**A table of calculated density, c-axis phonon-limited resistivity at 300 K, product of resistivity and mean free path and mean nearest-neighbour distance for crystals that contain carbon**

For 14 crystals that contain carbon, the density, c-axis phonon-limited resistivity at 300 K, product of resistivity and mean free path and mean nearest-neighbour distance were computed at the PBEsol level with the unnamed plane-wave code. The values are given in the table.

| crystal | structure | density (g/cm³) | c-axis phonon-limited resistivity at 300 K (μΩ cm) | resistivity × mean free path (×10⁻¹⁶ Ω m²) | mean nearest-neighbour distance (Å) |
|---|---|---|---|---|---|
| HfTiCN | R3m | 9.744 | 12.4 | 9.4 | 2.1866 |
| NbMoSiC | P3m1 | 7.339 | 73.5 | 11.8 | 2.2908 |
| ZrVC2 | R-3m | 6.488 | 27.7 | 11.3 | 2.1621 |
| HfNbC2 | R-3m | 10.604 | 16.9 | 10.5 | 2.2504 |
| NbAlC2 | P3m1 | 4.878 | 45.0 | 31.7 | 2.0559 |
| Hf2CN | R3m | 10.658 | 14.5 | 15.4 | 2.1229 |
| TaNb2WC2 | P3m1 | 11.904 | 18.9 | 14.3 | 2.1546 |
| HfTi2C2N | I4mm | 8.189 | 16.2 | 12.4 | 2.1122 |
| Hf2TiC3 | I4/mmm | 10.589 | 18.5 | 29.8 | 2.2064 |
| Nb2SiC | P-6m2 | 6.893 | 79.3 | 18.2 | 2.3539 |
| Nb2GaC | R-3m | 7.763 | 25.7 | 11.8 | 2.3317 |
| TiVC2 | P4/mmm | 5.500 | 20.5 | 9.3 | 2.0958 |
| Hf2PC | R-3m | 11.264 | 37.9 | 12.8 | 2.3928 |
| Zr2CN | R3m | 5.601 | 19.7 | 15.9 | 2.1478 |

Of the crystals listed, NbAlC2 had the largest product of resistivity and mean free path (31.7 ×10⁻¹⁶ Ω m²) and TiVC2 the smallest (9.3 ×10⁻¹⁶ Ω m²). The product of resistivity and mean free path and the c-axis phonon-limited resistivity at 300 K did not follow each other in any evident way.